## Distance to the site's neighbours and density of states near the Fermi level of point defects in crystals that contain oxygen

The table below lists the distance to the site's neighbours and density of states near the Fermi level of 9 point defects in crystals that contain oxygen, which we calculate with PBEsol in VASP 6.6.1.

| crystal | crystal structure | defect | mean distance to neighbours (Å) | DOS within 0.4 eV of the Fermi level (states/eV per atom) |
|---|---|---|---|---|
| ReW2O9 | P-3m1 | 25% Ta | 1.960 | 0.112 |
| BaBiO3 | C2/m | 16.7% N | 2.120 | 0.158 |
| Sr2TiTaO6 | P4/mmm | Ba-doped, cell of 40 atoms | 2.847 | 0.200 |
| Ba2HfRuO6 | P4/mmm | 8.33% F | 2.178 | 0.310 |
| Cu3Sn4O12 | Im-3 | 25% Ge | 1.926 | 0.325 |
| SrFeCO2 | P4/mmm | 16.7% N | 1.788 | 0.434 |
| CuO | P4_2/mmc | H-doped, cell of 32 atoms | 1.793 | 0.519 |
| Fe2TeO6 | P4_2/mnm | 4.17% P | 2.100 | 0.520 |
| RuO2 | P4_2/mnm | P-doped, cell of 24 atoms | 2.144 | 0.656 |

Ba-doped Sr2TiTaO6 shows the largest distance to the site's neighbours in the table, at 2.847 Å, while SrFeCO2 with 16.7% N has the smallest, at 1.788 Å. Sorting by density of states near the Fermi level does not bring the distance to the site's neighbours values into any clear order.